**Crystals of space group P3m1: calculated degree of spin polarisation near the Fermi level, net spin moment per atom and formation energy**

For 6 crystals of space group P3m1, the degree of spin polarisation near the Fermi level, net spin moment per atom and formation energy listed in the table are results of calculations carried out with GPAW 26.7.0 at the PBE+D3(BJ) level.

| crystal | degree of spin polarisation (%) | net moment per atom (μB) | formation energy (eV/atom) |
|---|---|---|---|
| HfVSnTe6 | 43 | 0.155 | -0.37 |
| VSnSe3S | 73 | 0.175 | -0.50 |
| VInSe2S2 | 24 | 0.140 | -0.42 |
| VSn2Se2S4 | 80 | 0.114 | -0.55 |
| CoSO | 19 | 0.072 | -0.52 |
| ReMo2S6 | 19 | 0.054 | -0.81 |

Of the crystals in the table, HfVSnTe6 has the highest formation energy, at -0.37 eV/atom, while ReMo2S6 has the lowest, at -0.81 eV/atom. The data suggest that the formation energy is generally higher in crystals whose net spin moment per atom is larger. One departure from the trend concerns VSnSe3S and HfVSnTe6. Although the net spin moment per atom of VSnSe3S is larger, at 0.175 μB compared with 0.155 μB, its formation energy is lower, -0.50 eV/atom against -0.37 eV/atom.